I run optB86b-vdW calculations in VASP 6.6.1 for 17 crystals that contain barium, and the table shows the resulting minimum direct gaps. These values use structures that I first relax with PBEsol. The column with the mean atomic mass needs no calculation beyond the formula.

| crystal | minimum direct gap (eV) | mean atomic mass (u) |
|---|---|---|
| Ba3Sc2O6 (I4/mmm) | 2.0 | 54.4 |
| Ba2GePbF12 (C2/m) | 3.4 | 48.9 |
| BaHfAl2O6 (I-42m) | 3.4 | 46.6 |
| Ba3BPO3 (P6_3/mmc) | 1.7 | 62.7 |
| BaCaS2 (R-3m) | 2.4 | 60.4 |
| BaTiS4 (C2/c) | 1.4 | 52.2 |
| BaHfGa2O6 (I-42m) | 2.8 | 55.1 |
| Ba3Bi2O6 (I4/mmm) | 1.0 | 84.2 |
| BaCSNCl (P2_1/m) | 4.1 | 46.2 |
| BaZrO3 (P6_3/mmc) | 3.2 | 55.3 |
| Ba2GeSnF12 (C2/m) | 5.4 | 43.4 |
| Ba3In2O6 (I4/mmm) | 1.5 | 67.1 |
| BaTiO3 (cubic perovskite) | 1.9 | 46.6 |
| Ba3Y2O6 (I4/mmm) | 2.6 | 62.3 |
| BaZrO3 (cubic perovskite) | 3.4 | 55.3 |
| Ba2TiOF6 (Cc) | 3.9 | 45.3 |
| BaSrZr2O6 (Amm2) | 3.6 | 50.3 |

On the whole, the minimum direct gap falls as the mean atomic mass rises: where the mean atomic mass is higher, the minimum direct gap tends to be smaller. Against this tendency, BaZrO3 (cubic perovskite) has a higher mean atomic mass than BaTiO3 (55.3 u against 46.6 u) and yet a larger minimum direct gap (3.4 eV against 1.9 eV). The mean atomic mass hardly separates BaCSNCl (46.2 u) from BaTiO3 (46.6 u), while the minimum direct gap does: 4.1 eV for BaCSNCl, 1.9 eV for BaTiO3. Averaged over the crystals that contain fluorine, 3 in all, the minimum direct gap is 4.2 eV. For the rest it is 2.5 eV. The calculations do not tell us whether every one of these crystals can be made, and some are known only on paper.